Calculated change in volume per atom and substitution energy of fluorine-doped crystals that contain oxygen

I calculated the change in volume per atom and substitution energy of 9 fluorine-doped crystals that contain oxygen with SevenNet-0, using SevenNet, and collected the results in the table below.

\begin{tabular}{lrrrr}
\hline
crystal & crystal structure & defect & change in volume (\%) & substitution energy (eV) \\
\hline
AlHO2 & Pa-3 & F-doped, cell of 32 atoms & 3.506 & 0.192 \\
MgO & rock salt & F-doped, cell of 32 atoms & 2.013 & 1.633 \\
Mg4Zn3O7 & C2/m & F-doped, cell of 42 atoms & 1.750 & 0.870 \\
Ta2O5 & Cmmm & F-doped, cell of 28 atoms & 1.067 & 0.113 \\
RuO2 & P4\_2/mnm & F-doped, cell of 24 atoms & 0.992 & -0.669 \\
Cu2O & Pn-3m & F-doped, cell of 24 atoms & 0.826 & 0.290 \\
La2O3 & P-3m1 & F-doped, −1\% biaxial strain in the (0001) plane, cell of 30 atoms & 0.487 & -0.383 \\
Al6O & R-3m & F-doped, cell of 28 atoms & 0.059 & 1.294 \\
TiO2 & P3\_121 & F-doped, cell of 27 atoms & -4.476 & 0.243 \\
\hline
\end{tabular}

The substitution energy and the change in volume per atom appear unrelated in this set of crystals. In this table F-doped AlHO2 reaches the largest change in volume per atom, 3.506 %, while F-doped TiO2 has the smallest change in volume per atom, −4.476 %. These are neutral defects. Any atom added or removed is taken from or given to the pure element.